**Calculated distance to the site's neighbours, change in volume per atom and density of states near the Fermi level of point defects in crystals that contain boron**

For 11 point defects in crystals that contain boron, the distance to the site's neighbours, change in volume per atom and density of states near the Fermi level were calculated with r2SCAN+rVV10 using the unnamed plane-wave code, and the results are given below.

```
crystal   crystal structure                      defect  mean distance to neighbours (Å)  change in volume (%)  DOS within 0.4 eV of the Fermi level (states/eV per atom)
Ni2B                 I4/mcm   C-doped, cell of 24 atoms                           2.1100                  −0.1                                                       0.61
NiB                    Cmcm                      25% Cu                           2.1862                   3.0                                                       0.34
WB2                P6_3/mmc  Mn-doped, cell of 48 atoms                           2.2969                  −0.9                                                       0.26
ThNi2B2C             I4/mmm  Cu-doped, cell of 30 atoms                           2.1593                   0.6                                                       0.48
AlBP2                  C2/m  Ge-doped, cell of 48 atoms                           2.2479                   0.3                                                       0.07
Mo5SiB2              I4/mcm                      10% Cr                           2.3373                  −2.2                                                       0.62
YB4                  P4/mbm  Ca-doped, cell of 40 atoms                           2.8206                   0.3                                                       0.12
Ru2B3              P6_3/mmc  Fe-doped, cell of 40 atoms                           2.1136                  −1.0                                                       0.21
Fe2B                 I4/mcm  Al-doped, cell of 24 atoms                           2.3019                   5.1                                                       0.47
MgB2                 P6/mmm  Ga-doped, cell of 72 atoms                           2.0055                   2.0                                                       0.21
ThCr2B6                Immm                     16.7% F                           2.1734                  10.6                                                       0.34
```

The highest density of states near the Fermi level in the table belongs to Mo5SiB2 with 10% Cr (0.62 states/eV per atom), the lowest to Ge-doped AlBP2 (0.07 states/eV per atom). The change in volume per atom does not follow the density of states near the Fermi level in any clear way here. The mean density of states near the Fermi level is 0.48 states/eV per atom among the 3 crystals that contain nickel and 0.29 states/eV per atom among the others.